# The work function, surface energy, density of states near the Fermi level and mean nearest-neighbour distance of films with (110) faces that contain antimony

The table below lists the work function, surface energy, density of states near the Fermi level and mean nearest-neighbour distance of 7 films with (110) faces that contain antimony, all calculated with PBEsol in the unnamed plane-wave code.

```
crystal	crystal structure	film	work function (eV)	surface energy (J/m²)	DOS within 0.2 eV of the Fermi level (states/eV per atom)	mean nearest-neighbour distance (Å)
Sr3Zn4Sb4(110)	Immm	19.7 Å	3.081	0.37	0.3	2.83
DyNiSb(110)	half-Heusler	4.4 Å	3.189	1.19	2.5	2.52
BaZnPdSb2(110)	P4/nmm	7.1 Å	3.853	0.71	0.5	2.83
SrCu2Sb2(110)	P4/nmm	9.0 Å	4.062	0.71	0.4	2.70
MnRhSb(110)	half-Heusler	6.4 Å	4.522	1.46	1.0	2.56
InAu3Sb2(110)	I4/mmm	5.6 Å	4.551	0.54	0.6	2.73
MnCoSb4(110)	P2/m	8.6 Å	4.599	0.88	0.6	2.47
```

The surface energy tends to follow the density of states near the Fermi level. Crystals whose density of states near the Fermi level is higher mostly show a higher surface energy, though not in every case. The tendency does not hold for InAu3Sb2(110) and BaZnPdSb2(110). Here the crystal with the higher density of states near the Fermi level, InAu3Sb2(110) (0.6 states/eV per atom against 0.5 states/eV per atom), has the lower surface energy: 0.54 J/m² against 0.71 J/m². The density of states near the Fermi level spans a range from 0.3 states/eV per atom for Sr3Zn4Sb4(110) up to 2.5 states/eV per atom for DyNiSb(110).